The table lists electron affinity, ionisation energy and minimum direct gap for 6 films that contain aluminium, calculated at the PBEsol+D3(BJ) level with VASP. All crystal structures are those relaxed with r2SCAN before the present runs.

\begin{tabular}{lrrrrr}
\hline
crystal & crystal structure & film & electron affinity (eV) & ionisation energy (eV) & minimum direct gap (eV) \\
\hline
Al4GaAs5(010) & Cm & 8.0 Å & 4.2 & 5.32 & 1.416 \\
AlGa2Sb2As(100) & Imm2 & 4.3 Å & 4.1 & 4.93 & 0.813 \\
AlGa4As5(010) & Cm & 8.1 Å & 4.1 & 5.07 & 1.244 \\
Al2GaAs3(11-20) & P3m1 & 4.0 Å & 3.7 & 5.55 & 1.914 \\
AlBN2(11-20) & R3m & 8.5 Å & 2.6 & 5.07 & 2.614 \\
CaLaAlO4(100) & I4mm & 9.3 Å & 1.7 & 4.41 & 2.771 \\
\hline
\end{tabular}

- The minimum direct gap ranges from 0.813 eV for AlGa2Sb2As(100) to 2.771 eV for CaLaAlO4(100).
- The electron affinity tends to run against the minimum direct gap: a larger minimum direct gap usually comes with a smaller electron affinity.
- Compare Al4GaAs5(010) with AlGa2Sb2As(100): the minimum direct gap is 1.416 eV against 0.813 eV, while the electron affinity is 4.2 eV against 4.1 eV, so the electron affinity of Al4GaAs5(010) is larger despite its larger minimum direct gap.